Computed density and volume per atom for crystals that contain silicon

Calculations with PET-OMat-S in UPET were carried out for 10 crystals that contain silicon. The resulting density and volume per atom are summarized in the table. The mean atomic mass listed in the table is obtained from the formula alone, not from the calculations.

```
crystal    structure  density (g/cm³)  mean atomic mass (u)  volume per atom (Å³)
Ni7PtSi8          Cm             6.86                 51.91                 12.56
CrRu2Si      Heusler             9.05                 70.56                 12.94
Na4SiO4          P-1             2.57                 20.45                 13.20
Mn2AuSi       P4/mmm            10.34                 83.73                 13.45
NiPtSi2           Cc             9.32                 77.49                 13.80
Ni6SiTe2        I4mm             8.16                 70.60                 14.37
Pt6Si3Ge        C2/m            14.16                132.74                 15.57
Zr2Si3Ge          C2             5.47                 56.56                 17.16
Si4Sn           Imma             3.32                 46.21                 23.10
Si5Ge3Sn2        R3m             4.08                 59.57                 24.26
```

A broad positive relation between density and mean atomic mass is seen: the crystals with a higher density mostly show a higher mean atomic mass. One deviation is seen for Ni7PtSi8 compared with Si5Ge3Sn2: the density is higher for Ni7PtSi8 (6.86 g/cm³) than for Si5Ge3Sn2 (4.08 g/cm³), whereas the mean atomic mass of Ni7PtSi8 (51.91 u) is lower than that of Si5Ge3Sn2 (59.57 u). The lower density of Si5Ge3Sn2 compared with Ni7PtSi8 is due to its larger volume per atom, 24.26 Å³ against 12.56 Å³. This outweighs the heavier atoms of Si5Ge3Sn2. The density is highest for Pt6Si3Ge (14.16 g/cm³) and lowest for Na4SiO4 (2.57 g/cm³).